### Band gaps of crystals of space group Pmm2

The band gaps shown for these 10 crystals of space group Pmm2 come from G0W0@PBE calculations run in VASP. The crystal structures were relaxed with PBEsol beforehand. Mean atomic masses come from the chemical formulas, not from the calculations.

```
crystal,band gap (eV),mean atomic mass (u)
B3AsP2,1.7,28.2
Si11Ge,1.0,31.8
Si3PbC4,1.3,42.4
CaTi2PbO6,4.1,43.9
AlGa3P4,2.1,45.0
Al2Ga4AsP5,2.0,46.9
Al4SbAs2P,1.3,51.3
CsLiTa2O6,4.8,59.8
ZrHfTeO3,1.5,74.2
Al2GaInSb4,0.9,90.7
```

The band gap ranges from 0.9 eV for Al2GaInSb4 to 4.8 eV for CsLiTa2O6. The band gap and the mean atomic mass vary here without a clear connection. For the 3 crystals that contain oxygen, the mean band gap comes to 3.5 eV. For the others it comes to 1.5 eV.